MACE-MPA-0+D3(BJ) calculations in MACE 0.3.16 gave the Young's modulus, elastic constant C11 and Debye temperature listed here for 17 crystals of three elements.

| crystal | structure | Young's modulus (GPa) | C11 (GPa) | elastic Debye temperature (K) |
|---|---|---|---|---|
| ScInO3 | R-3c | 129.1 | 251.4 | 424 |
| Zr5SiN8 | R-3m | 174.6 | 317.6 | 489 |
| Al3GaSe6 | R3 | 80.0 | 126.8 | 298 |
| LuGaO3 | R32 | 195.0 | 306.4 | 437 |
| ZrGeO4 | P-42_1m | 237.9 | 242.0 | 601 |
| Al5As3P2 | R3m | 98.9 | 151.5 | 407 |
| RbPbI3 | cubic perovskite | 17.2 | 40.8 | 109 |
| AlAgTe2 | P3m1 | 23.8 | 71.8 | 132 |
| ScInO3 | R-3 | 188.1 | 281.1 | 516 |
| YGaO3 | R32 | 166.5 | 270.2 | 484 |
| AlIn3Bi4 | P3m1 | 26.1 | 49.3 | 119 |
| Sc3In2N5 | R-3m | 293.9 | 391.3 | 637 |
| Ta2Zn2O7 | Fd-3m | 188.8 | 268.9 | 452 |
| BaZrO3 | cubic perovskite | 224.8 | 301.7 | 513 |
| Sr2Ta2O7 | Fd-3m | 215.1 | 235.9 | 480 |
| Ga4InP5 | R3m | 98.5 | 136.8 | 358 |
| Mg3ZnSe4 | P3m1 | 49.0 | 79.2 | 252 |

Debye temperature and Young's modulus mostly rise together: a higher Debye temperature usually means a higher Young's modulus. Zr5SiN8 and LuGaO3 are an exception. With 489 K against 437 K, Zr5SiN8 has the higher Debye temperature, yet its Young's modulus of 174.6 GPa is lower than the 195.0 GPa of LuGaO3. The Debye temperature averages 239 K among the 4 crystals that contain aluminium and 442 K among the rest. Of all entries, Sc3In2N5 has the highest Debye temperature (637 K) and RbPbI3 the lowest Debye temperature (109 K).